## Crystals of three elements: calculated minimum direct gaps

Calculations with HSEsol in the unnamed code provide the minimum direct gaps of the 12 crystals of three elements compiled below. Geometries were taken from a prior relaxation with PBEsol. The column for mean atomic mass is derived from the formula and does not depend on the calculations.

| crystal | structure | minimum direct gap (eV) | mean atomic mass (u) |
|---|---|---|---|
| NaLiSe2 | P3m1 | 1.21 | 47 |
| ScInN2 | C2/m | 2.54 | 47 |
| YSc2N3 | Immm | 1.45 | 37 |
| SrZrO3 | cubic perovskite | 5.20 | 45 |
| BeSnP2 | I-42d | 1.60 | 47 |
| Sc3InN4 | R-3m | 2.78 | 38 |
| NaLiO2 | P3m1 | 3.95 | 15 |
| Ba3Sc2O6 | I4/mmm | 3.38 | 54 |
| Li3VS4 | P-43m | 3.25 | 25 |
| CdTiO3 | R-3 | 4.71 | 42 |
| ScGaN2 | P4/mmm | 1.46 | 36 |
| HfTiO4 | Pc | 4.67 | 48 |

The smallest minimum direct gap in the table is that of NaLiSe2 (1.21 eV), and the largest minimum direct gap is that of SrZrO3 (5.20 eV). In this set, minimum direct gap and mean atomic mass do not appear to be related in any clear way.